We calculated the band gaps of 8 crystals of two elements with PBE+D3(BJ) as implemented in CP2K, and the values are collected in the table. The geometries used here were taken from earlier relaxations with PBE. The mean atomic mass column was determined from the composition alone and did not depend on the calculations.

| crystal | structure | band gap (eV) | mean atomic mass (u) |
|---|---|---|---|
| CuO | P4_2/mmc | 0.00 | 39.8 |
| ZnS | NiAs type | 0.42 | 48.7 |
| Ge3C | P-6m2 | 0.00 | 57.5 |
| SrS | rock salt | 2.87 | 59.8 |
| La2O3 | Ia-3 | 3.59 | 65.2 |
| BaGe | Cmcm | 0.00 | 105.0 |
| AlAu | P2_1/m | 0.00 | 112.0 |
| Bi2Se3 | Pnma | 0.95 | 131.0 |

In this set of crystals, the mean atomic mass varied without any apparent dependence on the band gap.